Crystals of three elements, density and minimum direct gap

For 14 crystals of three elements, the table gives the density and minimum direct gap as calculated with RPBE in Quantum ESPRESSO.

| crystal | structure | density (g/cm³) | minimum direct gap (eV) |
|---|---|---|---|
| NaYO2 | I4_1/amd | 4.19 | 4.287 |
| La2TeO2 | I4/mmm | 6.25 | 2.208 |
| MgZnO2 | P-4m2 | 4.01 | 1.985 |
| BaZrO3 | cubic perovskite | 5.93 | 3.439 |
| ZrGeO4 | I-4m2 | 4.84 | 3.084 |
| GaInN2 | P-4m2 | 6.27 | 0.205 |
| LuNbO4 | P-4m2 | 7.97 | 2.115 |
| SrTiO3 | cubic perovskite | 4.87 | 2.228 |
| YTaO4 | P-4m2 | 7.75 | 2.897 |
| SrHfO3 | cubic perovskite | 7.20 | 4.185 |
| B4PN3 | P-43m | 3.24 | 1.807 |
| Ga2CdO4 | spinel | 6.13 | 1.694 |
| SrSnO3 | cubic perovskite | 5.93 | 1.543 |
| SrZrO3 | cubic perovskite | 5.09 | 3.684 |

Between the minimum direct gap and the density there is no clear relation in this data. Averaged over the 3 crystals that contain zirconium, the minimum direct gap is 3.402 eV. Averaged over the others, it is 2.287 eV. The minimum direct gap ranges from 0.205 eV for GaInN2 to 4.287 eV for NaYO2. Along SrTiO3 2.228 eV, SrZrO3 3.684 eV, SrHfO3 4.185 eV, the minimum direct gap grows at each step as one element is replaced by the next in its group.